### Calculated band gap and effective electron mass for crystals that contain indium

This table covers 11 crystals that contain indium. For each, the band gap and effective electron mass were computed with WC. SIESTA 5.4.2 was used. A separate method, PBEsol, was used earlier to relax the structures.

| crystal | structure | band gap (eV) | electron mass (mₑ) |
|---|---|---|---|
| AlInO3 | R32 | 2.5 | 0.26 |
| AlInO3 | R3c | 2.4 | 0.28 |
| Ga3InP4 | P-43m | 1.3 | 0.13 |
| Ba2In2O5 | Ima2 | 1.0 | 0.24 |
| In2O3 | Ia-3 | 1.0 | 0.16 |
| CsKInAgCl6 | P4/nmm | 0.8 | 0.26 |
| CsKInAgCl6 | P4_2/mmc | 0.8 | 0.25 |
| InCu3Rh2O6 | C2/m | 0.8 | 0.65 |
| InP | zinc blende | 0.7 | 0.06 |
| In2Cu3RhO6 | C2/m | 0.6 | 0.55 |
| Sc5InN6 | P2/m | 0.4 | 0.25 |

For these crystals, the effective electron mass cannot be told from the band gap. No clear relation is found. Averaged over the 6 crystals that contain oxygen, the effective electron mass is 0.36 mₑ. Averaged over the others, it is 0.19 mₑ. As a rule, band gaps from WC are smaller than measured ones.